Computed lattice parameter a, shear modulus, bulk modulus and formation energy: crystals of the Cu3Au type

For this exercise we took 13 crystals of the Cu3Au type and calculated their lattice parameter a, shear modulus, bulk modulus and formation energy with PET-OMAD-S, using UPET. The results are in the table.

```
crystal,a (Å),shear modulus (GPa),bulk modulus (GPa),formation energy (eV/atom)
ScPt3,3.9504,96,200.99,-1.05
LaPd3,4.1289,114,234.86,-0.68
LaSn3,4.7386,17,58.49,-0.58
Ti3Au,4.0170,21,129.74,-0.28
Mg3Sb,4.4762,10,45.74,-0.21
MgAg3,4.0760,37,89.33,-0.16
CuPd3,3.8084,48,179.93,-0.05
AuPd3,3.9255,40,173.01,-0.05
AgPd3,3.9149,43,158.27,0.00
Al3Ag,4.0282,33,90.93,0.03
AgPb3,4.7480,8,47.01,0.12
AlPb3,4.7972,8,43.26,0.17
CuIr3,3.7859,118,296.61,0.20
```

Next we compared the shear modulus with the bulk modulus. Crystals with a higher shear modulus mostly had a higher bulk modulus as well, though not in every case. The trend breaks for MgAg3 and Ti3Au. Although the shear modulus of MgAg3 is higher (37 GPa, compared with 21 GPa for Ti3Au), the bulk modulus of MgAg3 is lower (89.33 GPa, compared with 129.74 GPa). For the series CuPd3 48 GPa, AgPd3 43 GPa, AuPd3 40 GPa, we replaced one element by the next one down its group. The shear modulus went down at every step.